Crystals that contain phosphorus: mean nearest-neighbour distance and estimated Vickers hardness

The mean nearest-neighbour distance and estimated Vickers hardness were calculated for 11 crystals that contain phosphorus. The method is SevenNet-0. The program is SevenNet 0.13.0.

| crystal | mean nearest-neighbour distance (Å) | estimated Vickers hardness (GPa) |
|---|---|---|
| Ga3BP4 (P-43m) | 2.161 | 5.5 |
| Al3InBP5 (Cm) | 2.249 | 5.0 |
| Ga5AsP4 (I-4m2) | 2.394 | 4.3 |
| Ga4As3P (Amm2) | 2.433 | 4.3 |
| Al4As3P (P3m1) | 2.439 | 5.3 |
| GaInP2 (P-4m2) | 2.447 | 4.2 |
| Al3In3SbAs3P2 (P31m) | 2.514 | 3.4 |
| AlIn2As2P (I-4m2) | 2.540 | 3.8 |
| In6AsP5 (C222) | 2.584 | 4.2 |
| In6SbAs4P (Cm) | 2.652 | 2.3 |
| In2SbP (R3m) | 2.653 | 1.8 |

The estimated Vickers hardness and the mean nearest-neighbour distance tend to move in opposite directions. A higher estimated Vickers hardness mostly goes with a smaller mean nearest-neighbour distance. One exception is Al4As3P. It has a higher estimated Vickers hardness than Ga5AsP4 (5.3 GPa against 4.3 GPa), but a larger mean nearest-neighbour distance (2.439 Å against 2.394 Å).